Calculations with GFN1-xTB in tblite gave density of states near the Fermi level, distance to the site's neighbours and change in volume per atom for 8 point defects in crystals that contain sulfur, as tabulated below.

| crystal | crystal structure | defect | DOS within 0.4 eV of the Fermi level (states/eV per atom) | mean distance to neighbours (Å) | change in volume (%) |
|---|---|---|---|---|---|
| NbMo3S8 | P-6m2 | 12.5% P | 0.55 | 2.547 | −2.67 |
| TiMoS4 | P-6m2 | Nb-doped, cell of 24 atoms | 0.69 | 2.438 | −2.56 |
| Ti2CuS4 | spinel | In-doped, cell of 28 atoms | 1.14 | 2.482 | −1.53 |
| TaMo3S8 | P-6m2 | As-doped, cell of 36 atoms | 0.37 | 2.607 | −1.68 |
| ReMo3S8 | Pmm2 | 6.25% Cl | 0.27 | 2.850 | 1.67 |
| ReW3S8 | Pmm2 | 6.25% Cl | 0.18 | 2.707 | 1.81 |
| Nb3S4 | P6_3/m | Ti-doped, cell of 28 atoms | 0.95 | 2.594 | −0.52 |
| NbMoS4 | P-6m2 | As-doped, cell of 24 atoms | 0.61 | 2.619 | −3.10 |

- ReMo3S8 with 6.25% Cl has the largest distance to the site's neighbours, 2.850 Å, and Nb-doped TiMoS4 the smallest, 2.438 Å.
- Density of states near the Fermi level generally runs against distance to the site's neighbours: crystals whose distance to the site's neighbours is larger mostly have a lower density of states near the Fermi level.
- In-doped Ti2CuS4 and Nb-doped TiMoS4 run against this tendency. In-doped Ti2CuS4 has the larger distance to the site's neighbours, 2.482 Å against 2.438 Å, yet its density of states near the Fermi level is higher: 1.14 states/eV per atom against 0.69 states/eV per atom.
- As-doped TaMo3S8 (distance to the site's neighbours 2.607 Å, density of states near the Fermi level 0.37 states/eV per atom) and Ti-doped Nb3S4 (distance to the site's neighbours 2.594 Å, density of states near the Fermi level 0.95 states/eV per atom) match closely in distance to the site's neighbours but not in density of states near the Fermi level.